## Elastic constant C12 and transverse speed of sound in crystals that contain oxygen

This entry collects elastic constant C12 and transverse speed of sound for 9 crystals that contain oxygen. None of the values is measured: I calculated all of them in MACE with MACE-MPA-0.

| crystal | structure | C12 (GPa) | transverse speed of sound (km/s) |
|---|---|---|---|
| Ga3InB4O12 | R32 | 154.6 | 3.9 |
| LiAuIr2O6 | R3 | 154.6 | 2.1 |
| ScAl2InO6 | P-3m1 | 137.9 | 4.5 |
| AgBO2 | I-42d | 119.8 | 3.4 |
| CaZrAl2O6 | P4/mmm | 117.4 | 5.2 |
| WO3 | P6/mmm | 91.6 | 4.0 |
| Ba4Sn5PbO15 | P4/mmm | 79.7 | 3.4 |
| Sr2ZrHfO6 | P4/mmm | 77.3 | 3.9 |
| LiNdSO | P4/nmm | 40.3 | 3.0 |

Knowing the elastic constant C12 of a crystal in this table tells little about its transverse speed of sound.

Not all of these crystals need be possible to make, and calculations of this kind cannot settle the question. Some exist only on paper.